### Band gaps, crystals of three elements

This table gives 9 crystals of three elements with their band gaps, calculated in VASP 6.6.1 with G0W0@PBE. All structures had been relaxed with PBE before these calculations. The mean atomic mass column comes from the formula, not from the calculations.

```
crystal           mean atomic mass (u)  band gap (eV)
ScGa3N4 (P-6m2)                   38.8           1.63
AlGa2P3 (P3m1)                    43.2           2.22
Al3As2P (Cmc2_1)                  43.6           2.47
GeSiC2 (P6_3mc)                   31.2           3.04
Ba2SeS (P4/mmm)                   96.4           3.24
Na3BrO (Pm-3m)                    33.0           3.26
ScTaO4 (Cmmm)                     48.3           3.94
LaYCl6 (P-6)                      55.1           6.90
AlGaF6 (R-3)                      26.3          10.19
```

Band gap spans from 1.63 eV for ScGa3N4 to 10.19 eV for AlGaF6. Between band gap and mean atomic mass the table shows no evident link. With band gap at 3.24 eV for Ba2SeS and 3.26 eV for Na3BrO, mean atomic mass still separates them: 96.4 u and 33.0 u.